Calculated values of substitution energy and distance to the site's neighbours for 15 point defects in crystals that contain tin are collected in the table. All calculations used PBEsol and were run in VASP.

```
crystal     crystal structure                            defect  substitution energy (eV)  mean distance to neighbours (Å)
HfSiSn2O8                Cmm2        Ga-doped, cell of 48 atoms                      1.18                            2.030
SiGe3Sn2N8                 Pm        Sb-doped, cell of 28 atoms                      1.89                            2.059
Hf2SiSnO8               I-4m2        Zr-doped, cell of 24 atoms                      0.32                            2.063
Sn3N4                  P6_3/m         O-doped, cell of 28 atoms                     −2.37                            2.091
GeSnO4                 Pmn2_1        In-doped, cell of 24 atoms                      2.28                            2.118
Si3Sn3N8                  P-6         S-doped, cell of 28 atoms                      3.04                            2.165
Cu2ZnSnS4                 I-4        Cr-doped, cell of 32 atoms                      0.08                            2.224
Mg2SiSnN4                 I-4        Bi-doped, cell of 32 atoms                      5.14                            2.366
Si7Sn                   I-42m        As-doped, cell of 32 atoms                      0.04                            2.458
K2SnAs2S6                 P-3        Mg-doped, cell of 33 atoms                     −0.82                            2.517
Sn3Se2S4                    –  P-doped, sheet, cell of 27 atoms                      2.08                            2.610
GaCo3SnS2                R-3m        Zn-doped, cell of 28 atoms                      0.53                            2.680
Ge2SnSe2S                P3m1         P-doped, cell of 24 atoms                      0.89                            2.721
Nb6SnPb                  Pm-3        Zn-doped, cell of 32 atoms                      1.25                            2.866
AuSn                NiAs type        Pb-doped, cell of 32 atoms                      1.37                            3.007
```

The smallest distance to the site's neighbours, 2.030 Å, belongs to Ga-doped HfSiSn2O8, and the largest, 3.007 Å, to Pb-doped AuSn. Between the distance to the site's neighbours and the substitution energy of these crystals there is no clear connection. The defects are neutral, and their energies refer to atoms exchanged with the pure elements.